Mean nearest-neighbour distance and work function for a set of films with (100) faces

The table lists the mean nearest-neighbour distance and work function of 18 films with (100) faces. All values were calculated with PBEsol in the unnamed plane-wave code.

```
crystal	crystal structure	film	mean nearest-neighbour distance (Å)	work function (eV)
Mg9Zn4Cd2O15(100)	–	13 Å, Cd at the surface	2.068	5.31
VIr3(100)	I4/mmm	7.6 Å	2.531	5.09
Al3Ru4Mo(100)	I4/mmm	8.5 Å	2.527	4.94
Ni4Mo(100)	I4/m	11.3 Å	2.441	4.86
CoNi2Si6(100)	Immm	3.8 Å	2.284	4.71
ZrNi2Si2(100)	I4/mmm	9.3 Å	2.340	4.63
SrZnAu5(100)	I-4m2	10.7 Å	2.768	4.58
Si2Sn3Sb5(100)	–	15 Å, Si at the surface	2.885	4.58
FeCo8(100)	I4/mmm	11.1 Å	2.384	4.51
Ge2Sn3Sb5(100)	–	15 Å, Ge at the surface	2.921	4.47
Sr3Zn3Au11Pd4(100)	–	11 Å, Pd at the surface	2.713	4.26
ThCu2Ge2(100)	I4/mmm	6.2 Å	2.536	4.26
Hf2SiC(100)	Pmn2_1	8.0 Å	2.259	4.05
Ti2Co(100)	I4/mmm	11.8 Å	2.488	3.85
ZrHf4C5(100)	C2/m	14.1 Å	2.217	3.83
LuC2(100)	I4/mmm	5.3 Å	1.658	3.53
Ti2N(100)	I4_1/amd	4.1 Å	2.043	3.40
Hf2Si(100)	–	10 Å, Hf at the surface	2.678	3.09
```

No clear trend links the work functions to the mean nearest-neighbour distances in these data. With 2.527 Å and 2.488 Å, Al3Ru4Mo(100) and Ti2Co(100) have almost equal mean nearest-neighbour distances. Their work functions, 4.94 eV and 3.85 eV, are clearly apart.